Calculations with PBE in the unnamed plane-wave code provide the density and volume per atom of 14 crystals of space group P3m1, which are set out in the table below. Whereas the other quantities were calculated, the mean atomic mass is obtained directly from the formula of each crystal.

```
crystal   mean atomic mass (u)  density (g/cm³)  volume per atom (Å³)
Cd3TeSe2                103.80             5.42                 31.83
Si2Sb5Se                 92.99             4.97                 31.10
GaInSeS4                 55.96             3.25                 28.58
GaIn3As4                 89.23             5.27                 28.14
Hf3SnS4                  97.80             6.42                 25.28
Ga2TeS5                  53.42             3.54                 25.08
In3O                     90.11             6.59                 22.72
Zn3BeSe4                 65.13             4.91                 22.01
Al4BSbP2                 37.81             2.93                 21.44
LaAl3N2                  41.31             4.55                 15.08
Ta2N                    125.30            15.35                 13.55
AuW2N3                  101.11            14.03                 11.97
SiC                      20.05             3.17                 10.50
SiC5                     14.69             3.34                  7.30
```

On the whole, crystals with a higher mean atomic mass also tend to have a higher density, although the tendency is not without exceptions. The comparison between Cd3TeSe2 and In3O does not fit this picture. The mean atomic mass of Cd3TeSe2 is 103.80 u, higher than the 90.11 u of In3O, but the density of Cd3TeSe2 is lower, at 5.42 g/cm³ compared with 6.59 g/cm³.

The atoms of Cd3TeSe2 are heavier than those of In3O, yet Cd3TeSe2 is the less dense of the two. The explanation lies in the volume per atom, which amounts to 31.83 Å³ in Cd3TeSe2 as against 22.72 Å³ in In3O. Averaging the density separately gives 11.31 g/cm³ for the 3 crystals that contain nitrogen and 4.53 g/cm³ for the rest of the table.